Worked example: band gaps of crystals that contain oxygen

We start from a table of 13 crystals that contain oxygen. The columns give the band gaps, which were obtained from G0W0@PBE calculations run in ABINIT 10.8.3. All crystal structures were first relaxed with PBE+D3(BJ), and the calculations were then done on those structures. One column is different: the mean atomic mass is simply taken from the formula of each crystal.

| crystal | structure | band gap (eV) | mean atomic mass (u) |
|---|---|---|---|
| CaH2O2 | P-3m1 | 6.8 | 14.82 |
| KLiH2O2 | C2 | 5.7 | 13.34 |
| KCuH2O2 | C2 | 4.6 | 22.78 |
| CdH2O2 | P3m1 | 2.8 | 29.28 |
| CaZrI2O2 | P4mm | 2.4 | 69.52 |
| ZnSnO2 | P4mm | 2.3 | 54.02 |
| ZnO | wurtzite | 1.8 | 40.69 |
| LiLaO2 | P4/mmm | 1.8 | 44.46 |
| AgIO4 | I-42m | 1.8 | 49.79 |
| ZnO | P6_3/mmc | 1.7 | 40.69 |
| ZnO | zinc blende | 1.6 | 40.69 |
| WMoO4 | P-6m2 | 1.0 | 57.30 |
| SnPbO2 | P4mm | 1.0 | 89.48 |

- As a rule, a larger band gap tends to come with a lower mean atomic mass in this table, though not in every case.
- Compare CaZrI2O2 and ZnO (zinc blende). CaZrI2O2 has the larger band gap, 2.4 eV against 1.6 eV. But its mean atomic mass, 69.52 u, is higher than the 40.69 u of ZnO (zinc blende).
- If we pick out the 4 crystals that contain hydrogen, their mean band gap is 5.0 eV, compared with 1.7 eV for the remaining ones.